## Crystals of the WC type: density and lattice parameter a

The table lists density and lattice parameter a for 14 crystals of the WC type. All values were calculated with PET-MAD-S 1.6 in UPET.

```json
[
  {"crystal": "RuMo", "density (g/cm³)": 11.2, "a (Å)": 2.804},
  {"crystal": "GaAg", "density (g/cm³)": 8.6, "a (Å)": 2.954},
  {"crystal": "TiRh", "density (g/cm³)": 8.3, "a (Å)": 2.940},
  {"crystal": "ZrTi", "density (g/cm³)": 5.6, "a (Å)": 3.118},
  {"crystal": "MnCo", "density (g/cm³)": 9.3, "a (Å)": 2.446},
  {"crystal": "NbC", "density (g/cm³)": 7.5, "a (Å)": 3.078},
  {"crystal": "PtRu", "density (g/cm³)": 17.1, "a (Å)": 2.742},
  {"crystal": "HfTi", "density (g/cm³)": 9.3, "a (Å)": 3.091},
  {"crystal": "InAg", "density (g/cm³)": 9.0, "a (Å)": 3.233},
  {"crystal": "AuPt", "density (g/cm³)": 19.7, "a (Å)": 2.795},
  {"crystal": "TiRu", "density (g/cm³)": 8.2, "a (Å)": 2.997},
  {"crystal": "AlIn", "density (g/cm³)": 5.6, "a (Å)": 3.084},
  {"crystal": "YN", "density (g/cm³)": 5.8, "a (Å)": 3.342},
  {"crystal": "NbAs", "density (g/cm³)": 8.0, "a (Å)": 3.392}
]
```

Crystals with a larger lattice parameter a mostly have a lower density. InAg and NbC go against this. InAg has the larger lattice parameter a (3.233 Å against 3.078 Å), yet its density is higher: 9.0 g/cm³ against 7.5 g/cm³. Compare RuMo (lattice parameter a 2.804 Å, density 11.2 g/cm³) with AuPt (lattice parameter a 2.795 Å, density 19.7 g/cm³). Close in the first, clearly apart in the second. 3.392 Å for NbAs is the largest lattice parameter a listed. The smallest is 2.446 Å, for MnCo.